## Calculated bulk modulus, mean nearest-neighbour distance and Poisson's ratio of crystals that contain sulfur

The table lists the bulk modulus, mean nearest-neighbour distance and Poisson's ratio of 12 crystals that contain sulfur, calculated with PBEsol in VASP 6.6.1.

\begin{tabular}{lrrrr}
\hline
crystal & structure & bulk modulus (GPa) & mean nearest-neighbour distance (Å) & Poisson's ratio \\
\hline
KLiS & P4/nmm & 30.53 & 2.727 & 0.240 \\
LiGeBS4 & I-4 & 44.03 & 2.036 & 0.281 \\
MgCdSnS3 & P3m1 & 74.17 & 2.694 & 0.304 \\
LiInS2 & R-3m & 53.89 & 2.628 & 0.226 \\
Ca2SeS & P4/mmm & 56.36 & 2.881 & 0.225 \\
HfS & WC type & 168.36 & 2.579 & 0.246 \\
Mg3TeSeS & P3m1 & 45.46 & 2.545 & 0.356 \\
Mg2ZnCdSO3 & Pm & 99.01 & 2.037 & 0.372 \\
Mg3Se2S & Cmc2\_1 & 51.25 & 2.488 & 0.362 \\
Mg3HgSe2S2 & Pmm2 & 53.19 & 2.498 & 0.365 \\
Y3BiSeSO4 & Amm2 & 89.31 & 2.403 & 0.358 \\
Cd3SeS2 & Imm2 & 58.49 & 2.542 & 0.369 \\
\hline
\end{tabular}

Of all the entries, Mg2ZnCdSO3 has the highest Poisson's ratio, at 0.372. The lowest is that of Ca2SeS, at 0.225. Where the Poisson's ratio is higher, the mean nearest-neighbour distance is mostly smaller. Cd3SeS2 and LiGeBS4 go against this: Cd3SeS2 has the higher Poisson's ratio (0.369 against 0.281), yet its mean nearest-neighbour distance is larger (2.542 Å against 2.036 Å). Crystals that contain lithium (3 of them) have an average Poisson's ratio of 0.249, and the others one of 0.329. Mg2ZnCdSO3 (0.372) and Cd3SeS2 (0.369) are close in Poisson's ratio. Their mean nearest-neighbour distances, 2.037 Å and 2.542 Å, are not. Calculations of this kind do not show whether all of these crystals can be made, and some exist only on paper.